Calculated mean nearest-neighbour distance, electron affinity, band gap and surface energy of films with (11-20) faces

Calculated values of the mean nearest-neighbour distance, electron affinity, band gap and surface energy are reported here for 11 films with (11-20) faces. All calculations were carried out in the unnamed code at the PBE level.

| crystal | crystal structure | film | mean nearest-neighbour distance (Å) | electron affinity (eV) | band gap (eV) | surface energy (J/m²) |
|---|---|---|---|---|---|---|
| Ga2InAs2P(11-20) | P3m1 | 6.2 Å | 2.47 | 4.6 | 0.50 | 0.54 |
| InTlP2(11-20) | R3m | 8.5 Å | 2.58 | 4.3 | 0.78 | 0.47 |
| MgZnCdO3(11-20) | P3m1 | 4.7 Å | 1.94 | 4.2 | 1.14 | 1.18 |
| CuInS2(11-20) | P6_3/mmc | 7.9 Å | 2.25 | 4.2 | 1.56 | 0.17 |
| Cd2TeSe(11-20) | P3m1 | 9.1 Å | 2.68 | 4.1 | 1.47 | 0.17 |
| BN(11-20) | wurtzite | 3.8 Å | 1.46 | 4.0 | 2.18 | 2.45 |
| KSbO3(11-20) | R-3 | 11.0 Å | 2.12 | 4.0 | 2.32 | 0.54 |
| GaP(11-20) | wurtzite | 11.6 Å | 2.35 | 3.9 | 1.51 | 0.65 |
| Ga5AsP4(11-20) | R3m | 3.9 Å | 2.32 | 3.7 | 1.85 | 0.53 |
| AlN(11-20) | P6_3/mmc | 6.6 Å | 1.88 | 2.9 | 1.99 | 1.98 |
| Li2ClF(11-20) | P3m1 | 14.2 Å | 1.96 | 1.9 | 5.45 | −0.07 |

Crystals with a larger electron affinity tend to have a smaller band gap. Against the trend, a larger electron affinity is found for KSbO3(11-20) than for Ga5AsP4(11-20) (4.0 eV and 3.7 eV), whereas the band gap of KSbO3(11-20) is larger: 2.32 eV, compared with 1.85 eV.

The mean electron affinity is 4.4 eV for the 3 crystals that contain indium and 3.6 eV for all others. The smallest electron affinity was calculated for Li2ClF(11-20) and the largest for Ga2InAs2P(11-20), with values of 1.9 eV and 4.6 eV respectively.